## Calculated minimum direct gaps for crystals that contain sulfur

For 8 crystals that contain sulfur, the minimum direct gaps were calculated with revTPSS using VASP 6.6.1, and the results are collected in the table. The calculations started from crystal structures that had been relaxed with r2SCAN+D3(BJ). The mean atomic mass in the table was not a result of the calculations but followed from the formula of each crystal.

| crystal | structure | mean atomic mass (u) | minimum direct gap (eV) |
|---|---|---|---|
| Sb2Te2S | Cm | 106.16 | 0.404 |
| Pt4SeS7 | P3m1 | 90.31 | 0.822 |
| Ag2Bi2SO3 | Imm2 | 89.22 | 0.407 |
| As2Te2S | Cm | 87.42 | 0.421 |
| WS2 | R3m | 82.65 | 1.858 |
| Zr2Se3S | Cm | 75.24 | 0.500 |
| Li2Bi2SO3 | Imm2 | 63.99 | 1.877 |
| ZrSn3S8 | C2/m | 58.65 | 1.081 |

Across the table, the minimum direct gap was generally smaller for crystals whose mean atomic mass was higher. Comparing Pt4SeS7 with As2Te2S went against the tendency: the mean atomic mass of Pt4SeS7 was higher (90.31 u against 87.42 u), yet its minimum direct gap was larger (0.822 eV against 0.421 eV). Li2Bi2SO3 gave the largest minimum direct gap of all the crystals listed (1.877 eV), and Sb2Te2S gave the smallest minimum direct gap (0.404 eV).